### Table of effective electron mass, density, formation energy and volume per atom for crystals of space group I4_1/a

The table below lists the effective electron mass, density, formation energy and volume per atom of 6 crystals of space group I4_1/a, all of which I calculated with PBEsol in GPAW 26.7.0.

| crystal | electron mass (mₑ) | density (g/cm³) | formation energy (eV/atom) | volume per atom (Å³) |
|---|---|---|---|---|
| CaWO4 | 3.30 | 6.2 | -2.693 | 12.8 |
| BaTeO4 | 0.48 | 5.4 | -1.804 | 16.7 |
| SrAu2O4 | 2.28 | 9.2 | -1.082 | 14.1 |
| CaAu2O4 | 2.47 | 9.1 | -1.075 | 13.0 |
| BaAu2O4 | 2.43 | 9.2 | -1.048 | 15.4 |
| CaMoS4 | 0.84 | 3.2 | -0.876 | 23.1 |

At the top of the range for volume per atom is CaMoS4 with 23.1 Å³, and at the bottom is CaWO4 with 12.8 Å³. The volume per atom and the effective electron mass mostly move in opposite directions: when the volume per atom is larger, the effective electron mass is usually smaller. For BaAu2O4 and SrAu2O4, the relation is reversed. The volume per atom of BaAu2O4 is larger (15.4 Å³ against 14.1 Å³), but its effective electron mass is larger (2.43 mₑ against 2.28 mₑ). The 3 crystals that contain gold have a mean volume per atom of 14.2 Å³, while the others have a mean of 17.5 Å³. The crystals CaAu2O4 13.0 Å³, SrAu2O4 14.1 Å³, BaAu2O4 15.4 Å³ differ only in one element, which moves down a group. Along this series the volume per atom increases every time.